**A table of crystals of space group R3m with their formation energy, effective hole mass, effective electron mass and volume per atom**

Each row is one of 6 crystals of space group R3m. The formation energy, effective hole mass, effective electron mass and volume per atom come from calculations with PBE. The program was VASP. Measured volumes are usually slightly smaller than those from PBE. Hence the calculated densities are slightly low.

```
crystal      formation energy (eV/atom)  hole mass (mₑ)  electron mass (mₑ)  volume per atom (Å³)
Al4SbAs3                          −0.38           0.246               0.099                  25.1
Al3In2As3P2                       −0.38           0.205               0.080                  24.6
GaAl3As4                          −0.45           0.176               0.079                  23.6
Al7As3P4                          −0.56           0.306               0.330                  22.0
Al8P7N                            −0.59           0.437               0.320                  19.5
Al6GaP7                           −0.60           0.367               0.345                  20.9
```

- The largest volume per atom belongs to Al4SbAs3, with 25.1 Å³. The smallest volume per atom belongs to Al8P7N, with 19.5 Å³.
- Compare the formation energy with the volume per atom. In most cases the crystal whose formation energy is higher also has the larger volume per atom.
- Compare Al8P7N and Al6GaP7. Al8P7N has the higher formation energy, −0.59 eV/atom against −0.60 eV/atom. But its volume per atom, 19.5 Å³, is smaller than the 20.9 Å³ of Al6GaP7.